# Calculated formation energies of crystals that contain hafnium

Scope: 21 crystals that contain hafnium. Quantities: formation energies. Method: PBEsol, run in GPAW 26.7.0. Unlike the other columns, the mean atomic mass is fixed by the formula alone.

| crystal | structure | mean atomic mass (u) | formation energy (eV/atom) |
|---|---|---|---|
| HfMoCN | Pm | 75.11 | −0.6410 |
| Sr4ZrHf2SnO12 | P2/m | 55.47 | −3.1435 |
| BaHfAl2O6 | R32 | 46.58 | −2.9266 |
| HfTi3N4 | P4/mmm | 47.26 | −1.8709 |
| HfHgO3 | R32 | 85.42 | −2.1356 |
| Hf3Ti5Si8 | Pmm2 | 62.47 | −0.5689 |
| CaHf2PbO6 | P4/mmm | 70.03 | −2.8824 |
| Ca3Hf4SnO12 | Im-3 | 57.24 | −3.1623 |
| Zr2HfCN2 | I4mm | 66.83 | −1.6489 |
| ScHfCo4 | F-43m | 76.53 | −0.3938 |
| Sr2Hf2SiCl5 | Immm | 73.76 | −1.5984 |
| HfCoNiSi2 | F222 | 70.46 | −0.8063 |
| KLaScHfO6 | F-43m | 49.74 | −2.9409 |
| Hf8AlGe3 | P422 | 139.40 | −0.6164 |
| Zr2Hf3C4N | Cm | 78.00 | −1.2006 |
| Zr2HfN3 | P-6m2 | 67.16 | −1.9012 |
| HfVSi2 | Pmmm | 71.40 | −0.3792 |
| Hf3SiO8 | I-42m | 57.63 | −3.3366 |
| ZrHfO4 | P2_1 | 55.62 | −3.5607 |
| HfAl2 | P6_3/mmc | 77.48 | −0.4528 |
| HfCdO3 | R3c | 67.78 | −2.5300 |

HfVSi2 has the highest formation energy in the table, −0.3792 eV/atom, and ZrHfO4 the lowest, −3.5607 eV/atom. As a rule, the formation energy is higher for the crystals whose mean atomic mass is higher. The tendency does not hold for HfHgO3 and Hf3Ti5Si8. Although HfHgO3 has the higher mean atomic mass, 85.42 u against 62.47 u, its formation energy of −2.1356 eV/atom is lower than the −0.5689 eV/atom of Hf3Ti5Si8.